### Films with (11-20) faces: calculated work function and density of states near the Fermi level

We report the work function and density of states near the Fermi level of 7 films with (11-20) faces, calculated at the LDA level with the unnamed code.

| crystal | crystal structure | film | work function (eV) | DOS within 0.2 eV of the Fermi level (states/eV per atom) |
|---|---|---|---|---|
| TaNbC2(11-20) | P-6m2 | 3.7 Å | 4.2 | 0.309 |
| TiTaNbC3(11-20) | P3m1 | 9.3 Å | 4.2 | 0.369 |
| HfTiTaN3(11-20) | P3m1 | 9.2 Å | 3.8 | 0.492 |
| NiCu3(11-20) | R-3m | 6.2 Å | 4.8 | 0.624 |
| TiTa3C3(11-20) | R3m | 4.6 Å | 4.2 | 0.698 |
| LaCo2Ge(11-20) | R-3m | 4.0 Å | 3.6 | 0.963 |
| Au2PtIr(11-20) | P-6m2 | 5.5 Å | 5.6 | 1.022 |

Comparison of the work function with the density of states near the Fermi level reveals no consistent trend across these crystals. A mean work function of 4.1 eV is obtained for the 4 crystals that contain tantalum, as opposed to 4.7 eV for the rest of the set.